The table below lists the mean nearest-neighbour distance, maximum zone-centre phonon frequency without LO shift, formation energy and minimum optical phonon frequency of 12 crystals of four elements, all calculated with PET-OMat-S in UPET 0.3.1.

| crystal | structure | mean nearest-neighbour distance (Å) | max. phonon at Γ, no LO shift (cm⁻¹) | formation energy (eV/atom) | min. optical phonon at Γ (cm⁻¹) |
|---|---|---|---|---|---|
| YScAlN3 | Imm2 | 2.17 | 594.7 | -1.47 | -227.8 |
| Hf3Nb3C2N4 | C2/m | 2.23 | 625.7 | -1.22 | 84.1 |
| Cs2Ge2I3Br3 | Pmmm | 3.11 | 126.2 | -1.08 | -131.8 |
| ScCuTeS | Pmm2 | 2.47 | 377.4 | -0.94 | 86.6 |
| Mg4Pb4SeS7 | Cm | 2.58 | 333.4 | -0.89 | 31.2 |
| Ti3TaSi4Ge4 | C2 | 2.57 | 387.2 | -0.45 | 89.7 |
| AlGaSbP | Pmm2 | 2.49 | 380.7 | -0.27 | 75.3 |
| BaLiTiH6 | F-43m | 2.02 | 1388.8 | -0.22 | 145.5 |
| Al5CuWMo | P4/mmm | 2.68 | 381.6 | -0.18 | 92.4 |
| Fe2CoNi2Pt5 | P4mm | 2.66 | 245.9 | -0.16 | 43.0 |
| Ni2Cu3Au4Sn3 | P3m1 | 2.62 | 205.3 | 0.01 | 21.6 |
| Al2Co2CuRh | P-4m2 | 2.42 | 380.3 | 0.06 | -115.0 |

Looking down the column, Cs2Ge2I3Br3 has the largest mean nearest-neighbour distance in the table (3.11 Å), while BaLiTiH6 has the smallest (2.02 Å). As a general pattern, the maximum zone-centre phonon frequency without LO shift tends to be lower where the mean nearest-neighbour distance is larger. Some crystals may not follow it. Exceptions do occur, such as Ti3TaSi4Ge4 compared with Al2Co2CuRh. With 2.57 Å against 2.42 Å, Ti3TaSi4Ge4 has the larger mean nearest-neighbour distance, but its maximum zone-centre phonon frequency without LO shift (387.2 cm⁻¹) is higher than that of Al2Co2CuRh (380.3 cm⁻¹).

Here is a simple rule for reading the table: a negative phonon frequency is really an imaginary one. If such a value appears, the structure is not stable in this form.